Calculated values: minimum direct gap, density and volume per atom of crystals of space group P6_3/mmc

Below are 12 crystals of space group P6_3/mmc with their minimum direct gap, density and volume per atom. The values come from calculations with WC, run in SIESTA 5.4.2. Unlike the other values, the mean atomic mass follows directly from the formula.

| crystal | minimum direct gap (eV) | density (g/cm³) | mean atomic mass (u) | volume per atom (Å³) |
|---|---|---|---|---|
| Na3Sb | 0.450 | 2.70 | 47.7 | 29.34 |
| InCuO2 | 0.602 | 6.29 | 52.6 | 13.89 |
| PbTe | 1.081 | 6.63 | 167.4 | 41.90 |
| LiNbO2 | 1.644 | 5.74 | 33.0 | 9.53 |
| GeO2 | 2.054 | 2.69 | 34.9 | 21.57 |
| ScInO3 | 2.175 | 5.36 | 41.6 | 12.88 |
| Li3N | 2.224 | 1.64 | 8.7 | 8.80 |
| AlInO3 | 2.449 | 5.68 | 38.0 | 11.09 |
| AlAgO2 | 2.492 | 6.24 | 41.7 | 11.10 |
| AlCuO2 | 2.622 | 5.10 | 30.6 | 9.97 |
| LiLaO2 | 3.310 | 4.16 | 44.5 | 17.75 |
| CsBr | 4.649 | 3.12 | 106.4 | 56.65 |

Knowing the minimum direct gap of a crystal here says little about its density. The minimum direct gap ranges from 0.450 eV for Na3Sb to 4.649 eV for CsBr.